# Band gap and effective hole mass of crystals of four elements

With PBEsol in GPAW, the band gap and effective hole mass were calculated for 13 crystals of four elements. The table collects the results. All structures were first relaxed with PBE, and these relaxed structures were used here.

```
crystal      structure  band gap (eV)  hole mass (mₑ)
Mg2SiGeO6           R3          4.240             2.1
Si2GeCO8            P3          4.040             1.9
BaHfAl2O6          R32          3.085             1.1
HfTiPb2O6          R3m          2.570             0.6
Tl3BiSbCl9        P3m1          2.510             0.9
CsPbI2Cl          Pmmm          2.271             0.5
Sc2GaInO6        P-3m1          1.905             0.7
TiSiSn2O8         C2/m          1.644             1.6
YAlGa2N4            Pm          1.603             2.9
Mg2Cd2Te3Se       Amm2          1.027             0.3
CsAu3PCl          P3m1          0.536             0.3
Ba2NaLiBi2       P-62m          0.394             0.1
ZnCd2TeSe2        Imm2          0.341             0.1
```

Of the entries, 3 contain silicon. Their mean effective hole mass is 1.9 mₑ, while the remaining crystals average 0.8 mₑ. Across the table, a larger band gap is mostly found in crystals whose effective hole mass is larger. One exception is YAlGa2N4: its effective hole mass is larger than that of HfTiPb2O6 (2.9 mₑ against 0.6 mₑ), yet its band gap is smaller, at 1.603 eV against 2.570 eV.

Usually, PBEsol underestimates band gaps relative to measured ones. These results say nothing about whether each crystal can be made. A number of them exist only on paper.